# Table of volume per atom and minimum direct gap for crystals that contain sulfur

The table lists volume per atom and minimum direct gap for 12 crystals that contain sulfur. I calculated every value with LDA, running SIESTA 5.4.2.

```
crystal,volume per atom (Å³),minimum direct gap (eV)
HfSO (P2_13),14.566,3.4
SnSO (P-4m2),17.779,0.4
LiGeBS4 (I-4),18.333,2.7
W4Se5S3 (P3m1),18.508,1.2
Ca2MgS3 (P-3m1),20.064,3.2
Zn6TeS5 (P31m),20.263,1.9
NaYS2 (R-3m),21.229,2.8
MgZn3Se2S2 (Cm),21.387,1.6
ZnCd3S4 (P-43m),22.288,1.4
Mg8Se5S3 (R3m),24.542,2.7
Al4TeSe2S (R3m),24.750,1.3
CdPbSeS (P6_3mc),27.102,1.3
```

For these crystals, the minimum direct gap does not follow the volume per atom in any obvious way. For LiGeBS4 and W4Se5S3, a similar volume per atom (18.333 Å³, 18.508 Å³) goes with a clearly different minimum direct gap (2.7 eV, 1.2 eV).